Here the work function and mean nearest-neighbour distance of 10 films with (110) faces are shown. Each value was calculated in VASP, with r2SCAN as the method.

| crystal | crystal structure | film | work function (eV) | mean nearest-neighbour distance (Å) |
|---|---|---|---|---|
| Mo(110) | bcc | 15.5 Å | 4.570 | 2.69 |
| CaB6(110) | Pm-3m | 8.8 Å | 5.147 | 1.85 |
| ScZn(110) | CsCl type | 7.0 Å | 4.013 | 2.86 |
| CdO(110) | rock salt | 5.0 Å | 4.874 | 2.31 |
| YIr(110) | CsCl type | 14.3 Å | 3.775 | 2.91 |
| SrB6(110) | Pm-3m | 14.8 Å | 4.883 | 1.88 |
| Ta2NbRu3(110) | P4/mmm | 4.3 Å | 4.438 | 2.59 |
| YHg(110) | CsCl type | 15.6 Å | 3.618 | 3.18 |
| TaAsP(110) | C2/m | 12.3 Å | 5.167 | 2.54 |
| VWSi4(110) | C2/m | 8.8 Å | 5.036 | 2.51 |

It can be seen that work function and mean nearest-neighbour distance mostly run in opposite directions: the crystals with a larger work function usually have a smaller mean nearest-neighbour distance. Not all crystals follow the trend, as TaAsP(110) and SrB6(110) show. The work function is larger for TaAsP(110) (5.167 eV versus 4.883 eV), but the mean nearest-neighbour distance of TaAsP(110), 2.54 Å, is larger than that of SrB6(110), 1.88 Å.